Calculated mean nearest-neighbour distance and minimum direct gap across crystals that contain copper

The table lists the mean nearest-neighbour distance and minimum direct gap of 7 crystals that contain copper, which we calculate with PBEsol in VASP.

```
crystal               mean nearest-neighbour distance (Å)  minimum direct gap (eV)
RbLi2CuO2 (I4mm)                                   2.0427                    3.038
MgCuAgSiS4 (I-4)                                   2.2449                    1.463
ZnCu2GeS4 (Pmn2_1)                                 2.2591                    0.557
AlCuSeS (I2_12_12_1)                               2.3043                    1.315
ScCuS2 (P-4m2)                                     2.3323                    1.766
NaHfCu3Se4 (P-43m)                                 2.5038                    1.440
Rb2YCuCl6 (Fm-3m)                                  2.7160                    2.636
```

In this table, the mean nearest-neighbour distance and the minimum direct gap show no clear relation.